## Gap between filled and empty levels and maximum atomic spin moment for a set of point defects in crystals that contain nitrogen

Given: the gap between filled and empty levels and maximum atomic spin moment of 15 point defects in crystals that contain nitrogen, as calculated with PBEsol in GPAW. The geometries come from an earlier relaxation with another method, r2SCAN.

| crystal | crystal structure | defect | gap between filled and empty levels (eV) | max. spin moment of an atom (μB) |
|---|---|---|---|---|
| Si5GeN8 | Pm | 12.5% C | 0.04 | 0.2 |
| Ta3NbN4O4 | Cm | 25% C | 0.00 | 0.2 |
| CuPN2 | I-42d | Pt-doped, cell of 32 atoms | 0.06 | 0.5 |
| Si2Ge3SnN8 | Pm | 6.25% C | 0.28 | 0.2 |
| Ge3Sn3N8 | P-6 | C-doped, cell of 28 atoms | 0.38 | 0.3 |
| Al3Ga2In3N8 | Pm | 6.25% C | 0.00 | 0.2 |
| Al3Ga5N8 | P3m1 | Ga vacancy (site 5 of 5), cell of 47 atoms | 0.19 | 0.3 |
| BeSiN2 | Pna2_1 | Bi-doped, cell of 64 atoms | 0.32 | 0.1 |
| ScAl2GaN4 | Pm | N interstitial, cell of 33 atoms | 0.39 | 0.1 |
| Ti2N2O | Cc | 25% C | 0.00 | 0.2 |
| BN | – | C-doped, sheet, cell of 32 atoms | 0.54 | 0.2 |
| Ge2N2O | Cmc2_1 | In-doped, cell of 40 atoms | 0.00 | 0.1 |
| Si3Ge3N8 | C2 | Sb-doped, cell of 28 atoms | 0.00 | 0.2 |
| ScAlN2 | Cm | Ti-doped, cell of 24 atoms | 0.12 | 0.4 |
| SiGe5N8 | I-4 | 6.25% O | 0.00 | 0.2 |

Averaged over the 3 crystals that contain oxygen, the gap between filled and empty levels is 0.00 eV, against 0.19 eV for the others. In this table, maximum atomic spin moment and gap between filled and empty levels show no clear relation.